Calculated outward shift of the neighbours, defect formation energy and maximum shift of a host atom of point defects in crystals that contain carbon

This table gives outward shift of the neighbours, defect formation energy and maximum shift of a host atom for 14 point defects in crystals that contain carbon. They were computed in UPET 0.3.1 at the PET-MAD-S 1.6 level.

| crystal | crystal structure | defect | mean outward shift of neighbours (Å) | defect formation energy (eV) | max. shift of a host atom (Å) |
|---|---|---|---|---|---|
| SnGeSiC | P6_3mc | Sn-on-Si antisite, cell of 32 atoms | 0.187 | 1.36 | 0.191 |
| Si4SnC5 | I-4m2 | Si-on-C antisite (site 2 of 3), cell of 50 atoms | 0.256 | 3.73 | 0.256 |
| Hf2Ti2CN3 | P4/mmm | N vacancy (next to 4 Hf and 2 Ti), cell of 31 atoms | 0.024 | 3.48 | 0.043 |
| Si3C | P3m1 | C-on-Si antisite (site 3 of 9), cell of 36 atoms | −0.351 | −0.69 | 0.516 |
| CaPbB4C4 | I422 | Ca-on-Pb antisite, cell of 40 atoms | −0.075 | −3.99 | 0.113 |
| Nb2W2CN3 | Pm | N vacancy (site 3 of 3), cell of 23 atoms | 0.004 | 2.02 | 0.074 |
| ScZr2C3 | I4/mmm | Sc vacancy, cell of 29 atoms | 0.118 | 8.51 | 0.128 |
| W4MoC5 | Cm | C vacancy (site 5 of 5), cell of 29 atoms | 0.029 | 2.14 | 0.045 |
| CaTiB4C4 | P4/m | B-on-C antisite, cell of 40 atoms | 0.065 | 0.72 | 0.171 |
| HfTiCN | R3m | Hf vacancy, cell of 27 atoms | 0.079 | 5.49 | 0.104 |
| Si2GeC | P3m1 | Si-on-Ge antisite (site 2 of 2), cell of 32 atoms | −0.034 | −0.28 | 0.038 |
| Si2Pb3C3 | – | Pb vacancy (next to 3 C), sheet, cell of 31 atoms | −0.029 | 0.79 | 0.329 |
| TaSi2C3 | P3m1 | Ta vacancy (site 1 of 2), cell of 47 atoms | 0.043 | 3.44 | 0.151 |
| Ti4C3N | R-3m | C vacancy (site 1 of 2), cell of 31 atoms | 0.087 | 1.11 | 0.088 |

The highest defect formation energy in the table belongs to the Sc vacancy in ScZr2C3, at 8.51 eV, and the lowest to the Ca-on-Pb antisite in CaPbB4C4, at −3.99 eV. Where the defect formation energy is higher, the outward shift of the neighbours is mostly larger too. Compare the N vacancy in Hf2Ti2CN3 and the C vacancy in Ti4C3N: the defect formation energy is 3.48 eV for the N vacancy in Hf2Ti2CN3 and 1.11 eV for the C vacancy in Ti4C3N, while the outward shift of the neighbours is 0.024 Å and 0.087 Å. So the crystal with the higher defect formation energy here has the smaller outward shift of the neighbours. The N vacancy in Nb2W2CN3 and the B-on-C antisite in CaTiB4C4 also break the tendency: the N vacancy in Nb2W2CN3 has the higher defect formation energy (2.02 eV against 0.72 eV), yet its outward shift of the neighbours is smaller (0.004 Å against 0.065 Å).

Each defect is neutral, and its energy assumes that atoms are exchanged with the pure elements.